### Density, volume per atom and density of states near the Fermi level of crystals of space group P3m1 that contain silicon

We calculated density, volume per atom and density of states near the Fermi level for 8 crystals of space group P3m1 that contain silicon. The method was PBEsol, and the program was Quantum ESPRESSO.

| crystal | density (g/cm³) | volume per atom (Å³) | DOS within 0.2 eV of the Fermi level (states/eV per atom) |
|---|---|---|---|
| VMoSiC | 6.66 | 11.66 | 0.73 |
| NiPdSi | 8.47 | 12.62 | 0.50 |
| ZrSi2Ge2C | 5.18 | 16.28 | 0.47 |
| TaSi2Ge2C | 7.11 | 15.35 | 0.35 |
| VWSi2C4 | 6.37 | 11.05 | 0.33 |
| Si2Ge2PbC | 6.42 | 18.12 | 0.29 |
| GaSiPbH | 7.14 | 17.78 | 0.15 |
| Si3Sn2C | 4.47 | 20.66 | 0.15 |

Si3Sn2C has the largest volume per atom in the table, at 20.66 Å³. VWSi2C4 has the smallest, at 11.05 Å³. The volume per atom and the density of states near the Fermi level tend to move in opposite directions. One exception involves NiPdSi and VWSi2C4. Of the two, NiPdSi has the larger volume per atom, 12.62 Å³ to 11.05 Å³. Its density of states near the Fermi level, at 0.50 states/eV per atom, is higher than the 0.33 states/eV per atom of VWSi2C4.